Crystals that contain silver: band gaps

In the table below, 10 crystals that contain silver are listed together with their band gaps, which were calculated with TPSS using Quantum ESPRESSO. The geometries were taken from an earlier relaxation with PBEsol. The values of the mean atomic mass follow directly from the chemical formula and are not calculated results.

```
crystal     structure  band gap (eV)  mean atomic mass (u)
AgAuO            Cmme            0.5                 106.9
KAgBr2           Pmmm            1.8                  76.7
AlCu2Ag          P3m1            0.0                  65.5
NiCu4Ag            Pm            0.0                  70.1
CuAgCl2        P4/mmm            0.4                  60.6
ZrAgSi2        P4/nmm            0.0                  63.8
MnCdAg2Cl6         R3            1.9                  59.6
Cu4AgPt            Pm            0.0                  92.9
KAgBr2           Pmmn            2.3                  76.7
AgBr        rock salt            0.8                  93.9
```

For CuAgCl2 and MnCdAg2Cl6, the mean atomic mass is almost equal (60.6 u and 59.6 u), while the band gap is clearly not (0.4 eV and 1.9 eV). No clear relation between the mean atomic mass and the band gap is seen in this table. Taken together, the 3 crystals that contain bromine give a mean band gap of 1.6 eV, the remaining ones a mean of 0.4 eV.